### Calculated lattice parameter c and elastic constant C12 for crystals of space group P4mm that contain arsenic

Calculations with PBE in GPAW provide the lattice parameter c and elastic constant C12 of 8 crystals of space group P4mm that contain arsenic, which are given in the table below.

```
crystal     c (Å)  C12 (GPa)
LiZnFe2As2   5.73      51.97
CsY2AsC      7.62      41.44
BaCd2AsP     7.44      14.40
BaMg2AsP     7.24      10.43
BaCa2AsP     7.22       9.93
K2Ca2BiAs    8.16       3.77
K2Ca2SbAs    8.05       3.73
K2Ca2AsP     7.63       3.60
```

K2Ca2BiAs shows the largest lattice parameter c in the table (8.16 Å), while the smallest belongs to LiZnFe2As2 (5.73 Å). A tendency can be seen in the table: a higher elastic constant C12 mostly comes with a smaller lattice parameter c. Not every pair follows this pattern. For CsY2AsC the elastic constant C12 is 41.44 GPa and for BaCa2AsP it is 9.93 GPa, so CsY2AsC has the higher elastic constant C12, yet the lattice parameter c of CsY2AsC, 7.62 Å, is larger than the 7.22 Å of BaCa2AsP. The 3 crystals that contain potassium have a mean lattice parameter c of 7.95 Å, while the others have one of 7.05 Å.